For 6 films that contain tellurium, the maximum atomic spin moment and surface energy have been calculated with PBE, using GPAW. The results are collected in the table below.

```
crystal         crystal structure    film  max. spin moment of an atom (μB)  surface energy (J/m²)
MnCdTe2(100)               Pmn2_1   6.9 Å                              4.20                   0.25
MnTe(11-20)             NiAs type   6.3 Å                              3.86                   0.46
MnFeTe2(10-10)              P-3m1  14.4 Å                              3.63                   0.55
MnTe2(001)                   Pa-3  13.4 Å                              3.49                   0.32
FeTe(10-10)             NiAs type   3.6 Å                              2.39                   0.55
Fe2TeSe(11-20)              P-6m2   6.0 Å                              2.39                   0.56
```

Among all entries, the surface energy is highest for Fe2TeSe(11-20), with 0.56 J/m², and lowest for MnCdTe2(100), with 0.25 J/m². A higher surface energy is, for the most part, accompanied by a smaller maximum atomic spin moment. MnTe(11-20) and MnTe2(001) form an exception: the higher surface energy belongs to MnTe(11-20) (0.46 J/m², compared with 0.32 J/m²), whereas its maximum atomic spin moment (3.86 μB) is larger than that of MnTe2(001) (3.49 μB). The 3 crystals that contain iron have a mean surface energy of 0.55 J/m², compared with 0.34 J/m² for the others. For MnFeTe2(10-10) and Fe2TeSe(11-20), the surface energies agree closely, at 0.55 J/m² and 0.56 J/m², whereas the maximum atomic spin moments, 3.63 μB and 2.39 μB, are clearly distinct.